# The bulk modulus and elastic constant C11 of crystals that contain vanadium

We consider here 11 crystals that contain vanadium, whose bulk modulus and elastic constant C11 were computed with LDA in GPAW and are listed in the table that follows.

| crystal | structure | bulk modulus (GPa) | C11 (GPa) |
|---|---|---|---|
| VGaNi2 | Heusler | 225.77 | 229.9 |
| VC | rock salt | 342.52 | 731.6 |
| VPd | P4/mmm | 239.41 | 464.1 |
| V2CO | R-3m | 291.91 | 496.9 |
| VO2 | fluorite | 305.47 | 637.6 |
| VMn | CsCl type | 282.07 | 558.8 |
| VSiGe | I4mm | 172.75 | 261.1 |
| VAu3 | Cu3Au type | 179.45 | 194.8 |
| VIr | P4/mmm | 316.15 | 569.4 |
| VRh3 | Cu3Au type | 303.35 | 480.7 |
| ZrVC2 | P4/mmm | 271.22 | 510.4 |

There is a general tendency for the elastic constant C11 to be higher in those crystals whose bulk modulus is higher. The tendency does not hold for VRh3 and VMn. Although the bulk modulus of VRh3 is higher (303.35 GPa as against 282.07 GPa), its elastic constant C11 of 480.7 GPa is lower than the 558.8 GPa of VMn.

Averaged over the 3 crystals that contain carbon, the elastic constant C11 is 579.6 GPa, compared with 424.6 GPa for the others. The elastic constant C11 is highest for VC, with 731.6 GPa, and lowest for VAu3, with 194.8 GPa.